### Comparing films with (010) faces by ionisation energy and band gap

Each row of the table is one of 9 films with (010) faces, with its ionisation energy and band gap as obtained from PBE+U calculations in SIESTA. Before these calculations, the structures had been relaxed with a different method, PBEsol.

| crystal | crystal structure | film | ionisation energy (eV) | band gap (eV) |
|---|---|---|---|---|
| ZrTiO4(010) | P2_1/m | 5.8 Å | 7.4 | 4.242 |
| HfTiO4(010) | P2_12_12 | 5.1 Å | 6.6 | 3.193 |
| VTlO3(010) | Pbcm | 21.9 Å | 6.7 | 2.849 |
| TiO2(010) | Pbca | 13.8 Å | 7.7 | 2.792 |
| TiGeO4(010) | Cmmm | 12.9 Å | 7.6 | 1.703 |
| V2O5(010) | Pmmn | 17.3 Å | 6.3 | 1.356 |
| Ca3MnO4(010) | C2/m | 6.6 Å | 2.1 | 1.264 |
| ScIn2Cu3O6(010) | C2/m | 14.8 Å | 4.4 | 0.848 |
| Li2FeCoO4(010) | C2/m | 4.2 Å | 4.5 | 0.208 |

At 4.242 eV, the band gap of ZrTiO4(010) is the largest in this set, while Li2FeCoO4(010) has the smallest band gap, 0.208 eV. As a general tendency, the band gap and the ionisation energy rise together: crystals whose band gap is larger usually have a higher ionisation energy. This does not hold for HfTiO4(010) and TiGeO4(010). Although HfTiO4(010) has the larger band gap of the two (3.193 eV against 1.703 eV), its ionisation energy is lower, at 6.6 eV against 7.6 eV. The comparison of ZrTiO4(010) with TiO2(010) gives a further exception. Although ZrTiO4(010) reaches a larger band gap of 4.242 eV, compared with 2.792 eV for TiO2(010), its ionisation energy (7.4 eV) is lower than that of TiO2(010) (7.7 eV). Among the crystals, 4 contain titanium. Their mean band gap is 2.982 eV, compared with 1.305 eV for the remaining ones.